### Point defects in crystals that contain nitrogen: calculated distance to the site's neighbours and change in volume per atom

For 12 point defects in crystals that contain nitrogen, the distance to the site's neighbours and change in volume per atom given in the table were obtained from PET-OMAD-S calculations performed with UPET 0.3.1.

```json
[
  {"crystal": "Y2PN", "crystal structure": "R-3m", "defect": "Ba-doped, cell of 28 atoms", "mean distance to neighbours (Å)": 2.8405, "change in volume (%)": 3.50},
  {"crystal": "AlGaAsN", "crystal structure": "P3m1", "defect": "Sn-doped, cell of 36 atoms", "mean distance to neighbours (Å)": 2.5119, "change in volume (%)": 2.46},
  {"crystal": "ZrTiCN", "crystal structure": "R3m", "defect": "P-doped, cell of 28 atoms", "mean distance to neighbours (Å)": 2.3993, "change in volume (%)": 3.39},
  {"crystal": "AlGa2As2N", "crystal structure": "Imm2", "defect": "Ge-doped, cell of 30 atoms", "mean distance to neighbours (Å)": 2.3739, "change in volume (%)": 0.12},
  {"crystal": "InN", "crystal structure": "rock salt", "defect": "O-doped, cell of 32 atoms", "mean distance to neighbours (Å)": 2.3698, "change in volume (%)": 0.33},
  {"crystal": "AlGa2PN2", "crystal structure": "P3m1", "defect": "Cd-doped, cell of 36 atoms", "mean distance to neighbours (Å)": 2.2857, "change in volume (%)": 1.92},
  {"crystal": "Zr2Hf2N3", "crystal structure": "R3m", "defect": "Nb-doped, cell of 28 atoms", "mean distance to neighbours (Å)": 2.2663, "change in volume (%)": -0.64},
  {"crystal": "NbMo3CN3", "crystal structure": "P3m1", "defect": "O-doped, cell of 32 atoms", "mean distance to neighbours (Å)": 2.2521, "change in volume (%)": 0.51},
  {"crystal": "Hf2Ti3CN4", "crystal structure": "R3m", "defect": "16.7% Zr", "mean distance to neighbours (Å)": 2.2423, "change in volume (%)": 0.19},
  {"crystal": "NbWCN", "crystal structure": "P3m1", "defect": "Hf-doped, cell of 36 atoms", "mean distance to neighbours (Å)": 2.2298, "change in volume (%)": 0.83},
  {"crystal": "Hf2TiN3", "crystal structure": "Immm", "defect": "10% Ta", "mean distance to neighbours (Å)": 2.2053, "change in volume (%)": -0.54},
  {"crystal": "ScN", "crystal structure": "rock salt", "defect": "12.5% Ti", "mean distance to neighbours (Å)": 2.1589, "change in volume (%)": -2.86}
]
```

Across the table, the distance to the site's neighbours generally follows the change in volume per atom: where the change in volume per atom is larger, the distance to the site's neighbours is usually larger too. Not all pairs follow the trend. For Hf-doped NbWCN, the change in volume per atom is larger than for Ge-doped AlGa2As2N (0.83 % against 0.12 %), while the distance to the site's neighbours of Hf-doped NbWCN (2.2298 Å) is smaller than that of Ge-doped AlGa2As2N (2.3739 Å). An additional exception appears for Hf2Ti3CN4 with 16.7% Zr and Nb-doped Zr2Hf2N3, where the larger change in volume per atom belongs to Hf2Ti3CN4 with 16.7% Zr (0.19 %, as opposed to -0.64 %) even though the distance to the site's neighbours of Hf2Ti3CN4 with 16.7% Zr is smaller (2.2423 Å compared with 2.2663 Å). The change in volume per atom ranges from -2.86 % for ScN with 12.5% Ti to 3.50 % for Ba-doped Y2PN.